**Calculated electron affinity, minimum direct gap and ionisation energy for films with (11-20) faces**

This entry records electron affinity, minimum direct gap and ionisation energy of 9 films with (11-20) faces. The values were calculated with PBEsol, using VASP 6.6.1.

| crystal | crystal structure | film | electron affinity (eV) | minimum direct gap (eV) | ionisation energy (eV) |
|---|---|---|---|---|---|
| AlGaAsN(11-20) | R3m | 5.4 Å | 4.74 | 0.55 | 5.035 |
| Ga3In2As4P(11-20) | R3m | 6.1 Å | 4.74 | 0.59 | 5.049 |
| Ga2SbAs(11-20) | – | 8 Å, As at the surface | 4.00 | 0.92 | 4.736 |
| Ge(11-20) | P6_3/mmc | 12.0 Å, H-capped | 3.54 | 0.92 | 4.334 |
| Al2SbP(11-20) | R3m | 8.2 Å | 4.33 | 1.15 | 5.156 |
| Ga2InAs3(11-20) | P3m1 | 4.1 Å | 3.70 | 1.69 | 5.211 |
| NaS(11-20) | P6_3/mmc | 4.5 Å | 1.96 | 1.81 | 3.726 |
| ScGaN2(11-20) | R3m | 6.6 Å | 2.63 | 1.86 | 4.309 |
| Si(11-20) | P6_3/mmc | 7.7 Å, H-capped | 3.31 | 1.87 | 4.895 |

The largest minimum direct gap was found for Si(11-20), at 1.87 eV. The smallest minimum direct gap was that of AlGaAsN(11-20), at 0.55 eV. A tendency showed between electron affinity and minimum direct gap: as one rose, the other mostly fell. Si(11-20) and NaS(11-20) did not fit the tendency. Si(11-20) had the larger electron affinity, 3.31 eV against 1.96 eV, and still the larger minimum direct gap, 1.87 eV against 1.81 eV. Averaged over the 4 crystals that contain arsenic, the minimum direct gap was 0.94 eV. For the rest it was 1.52 eV.